Band gap and formation energy for a set of crystals that contain chlorine

Calculations with PBE+D2 in Quantum ESPRESSO 7.5 were carried out for 7 crystals that contain chlorine, and the resulting band gap and formation energy are collected in the table.

```json
[
  {"crystal": "NaCl", "structure": "rock salt", "band gap (eV)": 5.073, "formation energy (eV/atom)": -2.023},
  {"crystal": "MnCl2", "structure": "CdI2 type", "band gap (eV)": 1.668, "formation energy (eV/atom)": -1.147},
  {"crystal": "SrCl2", "structure": "fluorite", "band gap (eV)": 5.226, "formation energy (eV/atom)": -2.634},
  {"crystal": "MnCl2", "structure": "fluorite", "band gap (eV)": 1.896, "formation energy (eV/atom)": -0.834},
  {"crystal": "KSr2AsCl2", "structure": "P-6m2", "band gap (eV)": 0.593, "formation energy (eV/atom)": -1.783},
  {"crystal": "MnCl2", "structure": "R-3m", "band gap (eV)": 1.615, "formation energy (eV/atom)": -1.147},
  {"crystal": "NaCl", "structure": "P6_3/mmc", "band gap (eV)": 4.742, "formation energy (eV/atom)": -1.934}
]
```

Formation energy and band gap run roughly against each other: the crystals with a higher formation energy mostly have a smaller band gap. An exception is found for MnCl2 (fluorite) and KSr2AsCl2: MnCl2 (fluorite) has the higher formation energy of the two (-0.834 eV/atom against -1.783 eV/atom), yet its band gap is larger (1.896 eV against 0.593 eV). The smallest band gap is obtained for KSr2AsCl2 (0.593 eV) and the largest band gap for SrCl2 (5.226 eV). Of the crystals listed, 3 contain manganese. Their mean band gap is 1.726 eV, against 3.909 eV for the remainder. Band gaps calculated with PBE+D2 are usually smaller than measured ones.